# A computational survey of electron affinity and band gap in films that contain tungsten

This table collects r2SCAN results for the electron affinity and band gap of 6 films that contain tungsten. I performed the calculations with VASP.

```
crystal        crystal structure    film  electron affinity (eV)  band gap (eV)
WO3(11-20)                P6/mmm   8.7 Å                    6.13          1.033
CaWO4(101)                I4_1/a   9.5 Å                    1.66          4.695
YWN3(001)                   C2/c  11.6 Å                    3.82          1.929
WSnO4(110)                I4_1md   9.5 Å                    4.22          2.080
Sr2MgWO6(100)               I4/m   8.3 Å                    3.41          2.126
BaWO4(001)                I4_1/a   9.4 Å                    2.26          5.003
```

In general, the band gap is smaller where the electron affinity is larger, although the trend is not strict. An exception: WSnO4(110) has a larger electron affinity than YWN3(001) (4.22 eV against 3.82 eV), yet its band gap of 2.080 eV is larger than the 1.929 eV of YWN3(001). I find the largest band gap for BaWO4(001) and the smallest for WO3(11-20), at 5.003 eV and 1.033 eV respectively.